Calculated distance to the site's neighbours, density of states near the Fermi level and change in volume per atom of point defects in crystals that contain silver

The distance to the site's neighbours, density of states near the Fermi level and change in volume per atom of 6 point defects in crystals that contain silver were calculated with PBEsol, using VASP, and are collected in the table.

| crystal | crystal structure | defect | mean distance to neighbours (Å) | DOS within 0.4 eV of the Fermi level (states/eV per atom) | change in volume (%) |
|---|---|---|---|---|---|
| Al6Ag | C2/m | 16.7% Pb | 3.1913 | 0.4 | 16.8 |
| Zr2Ag | I4/mmm | 20% In | 3.0668 | 0.9 | 0.4 |
| CuAg5Ge2 | Pmm2 | 12.5% Zn | 2.7919 | 0.3 | -0.7 |
| BaAg5 | P6/mmm | 10% Zn, −0.8% biaxial strain in the (0001) plane | 2.7707 | 0.4 | -1.3 |
| Cu3Ag3Au2 | P4mm | Pt-doped, cell of 32 atoms | 2.7021 | 0.3 | -0.6 |
| Ag2F | CdI2 type | Bi-doped, cell of 27 atoms | 2.5226 | 0.2 | 3.1 |

Crystals with a higher density of states near the Fermi level mostly have a larger distance to the site's neighbours as well. Compare Zr2Ag with 20% In with Al6Ag with 16.7% Pb: the density of states near the Fermi level is 0.9 states/eV per atom and 0.4 states/eV per atom respectively, so Zr2Ag with 20% In has the higher density of states near the Fermi level, yet its distance to the site's neighbours is smaller (3.0668 Å against 3.1913 Å). The extremes of density of states near the Fermi level are Zr2Ag with 20% In with 0.9 states/eV per atom and Bi-doped Ag2F with 0.2 states/eV per atom.